# Crystals of space group P-6m2: volume per atom, maximum atomic spin moment and density

Here is what I got for 8 crystals of space group P-6m2. The table lists their volume per atom, maximum atomic spin moment and density, all calculated with PBE in CP2K 2026.2.

```
crystal    volume per atom (Å³)  max. spin moment of an atom (μB)  density (g/cm³)
NbVC2                     10.20                               0.7              6.8
TiPbN2                    15.82                               1.2              7.4
LaNi4Cu                   14.83                               0.2              8.2
Mn2CdTe3                  25.91                               4.5              6.5
BaV2PbSe6                 25.25                               1.7              6.1
Mn2TeS                    20.16                               4.4              5.6
Mn4Sb3As                  20.15                               3.8              6.8
Mn4SbAs3                  17.97                               3.7              6.5
```

Crystals with a larger maximum atomic spin moment mostly have a larger volume per atom as well, though not in every case. I'd point to Mn4Sb3As and BaV2PbSe6 as one exception. The maximum atomic spin moment is 3.8 μB for Mn4Sb3As and 1.7 μB for BaV2PbSe6, while the volume per atom is 20.15 Å³ for Mn4Sb3As and 25.25 Å³ for BaV2PbSe6, so the volume per atom of Mn4Sb3As is smaller despite its larger maximum atomic spin moment. Of all the entries, Mn2CdTe3 comes out with the largest maximum atomic spin moment (4.5 μB), while the smallest maximum atomic spin moment belongs to LaNi4Cu (0.2 μB). The mean maximum atomic spin moment is 4.1 μB among the 4 crystals that contain manganese, against 0.9 μB among those that don't.